Calculated volume per atom and density of crystals that contain selenium

Using GPAW 26.7.0 with PBE+D3(BJ), we calculated the volume per atom and density of 15 crystals that contain selenium. Here are the numbers.

| crystal | structure | volume per atom (Å³) | density (g/cm³) |
|---|---|---|---|
| WMoSe6 | Pmma | 31.973 | 4.89 |
| Bi2TeSe | P3m1 | 31.161 | 8.32 |
| NbBiTe3Se | Pmn2_1 | 28.892 | 7.32 |
| Ga2In2TeSe3 | P3m1 | 28.006 | 5.44 |
| Nb2Bi2Te3Se5 | Pm | 27.602 | 6.93 |
| Hf3SnSe8 | P-3m1 | 24.798 | 7.18 |
| TaBiSe4 | P-6m2 | 24.076 | 8.11 |
| Ge5Se7S3 | Cm | 21.424 | 5.23 |
| HfTi4Se10 | P-3m1 | 21.186 | 6.06 |
| VMoSe4 | P-6m2 | 19.484 | 6.57 |
| Pt2Se3S | Pm | 19.126 | 9.54 |
| Ta2PdSeS5 | Cm | 19.087 | 6.84 |
| SiSe2 | Pa-3 | 19.079 | 5.40 |
| TiW3SeS7 | P3m1 | 17.833 | 7.01 |
| V3ReSe2S6 | P3m1 | 16.938 | 5.63 |

The volume per atom does not follow the density in any obvious way here. The relation used here is simple: density is mean atomic mass divided by volume per atom, and with u and Å³ the conversion to g/cm³ is a factor of 1.6605.

Of all the crystals listed, Pt2Se3S has the highest density at 9.54 g/cm³, while WMoSe6 has the lowest at 4.89 g/cm³. On average, the density is 7.67 g/cm³ for the 4 crystals that contain bismuth and 6.34 g/cm³ for all others.